## Gap between filled and empty levels, distance to the site's neighbours, change in volume per atom and substitution energy of arsenic-doped crystals

The 8 arsenic-doped crystals in the table below were treated with PBEsol in VASP 6.6.1, and their calculated gap between filled and empty levels, distance to the site's neighbours, change in volume per atom and substitution energy are listed.

<table>
<tr><th>crystal</th><th>crystal structure</th><th>defect</th><th>gap between filled and empty levels (eV)</th><th>mean distance to neighbours (Å)</th><th>change in volume (%)</th><th>substitution energy (eV)</th></tr>
<tr><td>AlGa5N6</td><td>R3</td><td>As-doped, cell of 48 atoms</td><td>1.731</td><td>2.2648</td><td>3.17</td><td>3.4</td></tr>
<tr><td>Mg3TeSeS</td><td>Imm2</td><td>As-doped, cell of 30 atoms</td><td>0.261</td><td>2.6266</td><td>1.24</td><td>3.0</td></tr>
<tr><td>KPTeH2O3</td><td>Cm</td><td>As-doped, cell of 32 atoms</td><td>1.939</td><td>1.7508</td><td>1.24</td><td>2.5</td></tr>
<tr><td>Si3Ge5</td><td>P-43m</td><td>As-doped, cell of 32 atoms</td><td>0.000</td><td>2.5058</td><td>0.55</td><td>0.6</td></tr>
<tr><td>Cd6Se5S</td><td>P3m1</td><td>As-doped, cell of 36 atoms</td><td>0.000</td><td>2.5798</td><td>-0.16</td><td>2.0</td></tr>
<tr><td>Ga2TeSO</td><td>Imm2</td><td>As-doped, cell of 30 atoms</td><td>0.327</td><td>2.4371</td><td>-1.02</td><td>1.3</td></tr>
<tr><td>Zn2BeHgTe4</td><td>Pmm2</td><td>As-doped, cell of 32 atoms</td><td>0.000</td><td>2.4143</td><td>-1.79</td><td>0.8</td></tr>
<tr><td>GeSn2Te2Se</td><td>P3m1</td><td>As-doped, cell of 24 atoms</td><td>0.000</td><td>2.8631</td><td>-2.38</td><td>0.5</td></tr>
</table>

Crystals that contain selenium, of which there are 3, show a mean gap between filled and empty levels of 0.087 eV, against 0.799 eV for the rest of the table. Broadly speaking, the gap between filled and empty levels follows the substitution energy: where one is higher, the other is usually larger. As-doped AlGa5N6 and As-doped KPTeH2O3 depart from this pattern: with 3.4 eV against 2.5 eV, As-doped AlGa5N6 has the higher substitution energy, yet its gap between filled and empty levels of 1.731 eV is smaller than the 1.939 eV found for As-doped KPTeH2O3.